Calculations with MACE-MPA-0 in MACE gave the distance to the site's neighbours and change in volume per atom shown below for 9 gold-doped crystals that contain oxygen.

| crystal | crystal structure | defect | mean distance to neighbours (Å) | change in volume (%) |
|---|---|---|---|---|
| SnO2 | P4_2/mnm | Au-doped, cell of 24 atoms | 2.111 | 0.333 |
| Sr2PdO3 | Immm | Au-doped, cell of 30 atoms | 2.074 | 0.704 |
| MgZn2CdO4 | Pm | Au-doped, cell of 32 atoms | 2.390 | 1.517 |
| MgHfSi2O7 | C2 | Au-doped, cell of 44 atoms | 2.499 | 1.797 |
| MgSiO3 | R-3 | Au-doped, cell of 70 atoms | 2.409 | 1.941 |
| MgZn2O3 | P3m1 | Au-doped, +0.75% biaxial strain in the (0001) plane, cell of 24 atoms | 2.269 | 2.152 |
| TiO2 | I4_1/amd | Au-doped, cell of 30 atoms | 2.110 | 2.335 |
| Mg2Sn3O8 | P6_3mc | Au-doped, cell of 26 atoms | 2.319 | 4.225 |
| MgZnO2 | C2/m | Au-doped, cell of 24 atoms | 2.357 | 4.442 |

Au-doped MgZnO2 has the largest change in volume per atom in the table, 4.442 %, and Au-doped SnO2 the smallest, 0.333 %. No clear relation between the change in volume per atom and the distance to the site's neighbours is apparent in these data. Mean change in volume per atom: 2.679 % for the 6 crystals that contain magnesium, 1.124 % for the rest.